# Band gap and effective hole mass of crystals of four elements

For 9 crystals of four elements I ran r2SCAN+rVV10 calculations in VASP 6.6.1 to get the band gap and effective hole mass. The values are in the table. Before these runs, the structures were relaxed with PBEsol.

```
crystal,band gap (eV),hole mass (mₑ)
K2LiVS4 (Fddd),1.78,1.61
Al2Ga2InP5 (I-4m2),1.61,0.30
AlGaInN3 (Cm),1.73,0.49
Al2Ga2GeO8 (C2/m),3.64,2.91
LuGa2InO6 (P-3m1),2.51,2.06
ZrHf2SnO8 (Pmmm),3.06,1.79
AlInCu2Te4 (I-4),1.00,0.21
Y6ScGaN8 (C2/m),0.71,0.44
CsLiTa2O6 (Pmm2),3.28,1.43
```

The effective hole mass of Al2Ga2GeO8, 2.91 mₑ, is the largest effective hole mass here, while that of AlInCu2Te4, 0.21 mₑ, is the smallest effective hole mass. I see a tendency for the effective hole mass to be larger where the band gap is larger. CsLiTa2O6 and LuGa2InO6 do not fit the trend: band gap 3.28 eV against 2.51 eV, yet effective hole mass 1.43 mₑ against 2.06 mₑ, so the effective hole mass of CsLiTa2O6 is smaller. The 4 crystals that contain oxygen have a mean effective hole mass of 2.05 mₑ, the others one of 0.61 mₑ.